We calculated the change in volume per atom and distance to the site's neighbours of 13 point defects in crystals that contain selenium with r2SCAN, using the unnamed code. The values are collected below.

| crystal | crystal structure | defect | change in volume (%) | mean distance to neighbours (Å) |
|---|---|---|---|---|
| Sn5Se7 | C2/m | 10% Bi | -0.14 | 2.814 |
| Zn5Cd2Se2S5 | R3m | 12.5% Sb | 0.79 | 2.612 |
| AlCuSe2 | I-42d | S-doped, cell of 32 atoms | -1.00 | 2.293 |
| GaCuTeSe | I2_12_12_1 | Br-doped, cell of 32 atoms | 2.16 | 2.718 |
| BeCdHgSe3 | P3m1 | Au-doped, cell of 24 atoms | -1.72 | 2.572 |
| Ge2SnTe2Se | Cm | Bi-doped, cell of 24 atoms | -0.58 | 3.081 |
| Hg4TeSe3 | P3m1 | In-doped, cell of 32 atoms | 0.81 | 2.760 |
| Ag2HgSnSe2S2 | C2 | As-doped, cell of 32 atoms | 0.42 | 2.551 |
| PdSe2 | Pa-3 | Rh-doped, cell of 24 atoms | -1.04 | 2.529 |
| GaInSe3 | R32 | Si-doped, cell of 30 atoms | 0.10 | 2.557 |
| CdSe | rock salt | Br-doped, cell of 32 atoms | 0.95 | 2.965 |
| Ga4SnSb2Se | I-42m | Te-doped, cell of 32 atoms | 1.30 | 2.758 |
| Mg4CdTe4Se | R-3m | As-doped, cell of 30 atoms | -1.63 | 2.768 |

We see no clear link between the change in volume per atom and the distance to the site's neighbours among these crystals. Of all entries, Bi-doped Ge2SnTe2Se reaches the largest distance to the site's neighbours with 3.081 Å, while S-doped AlCuSe2 stays at 2.293 Å, the smallest value listed.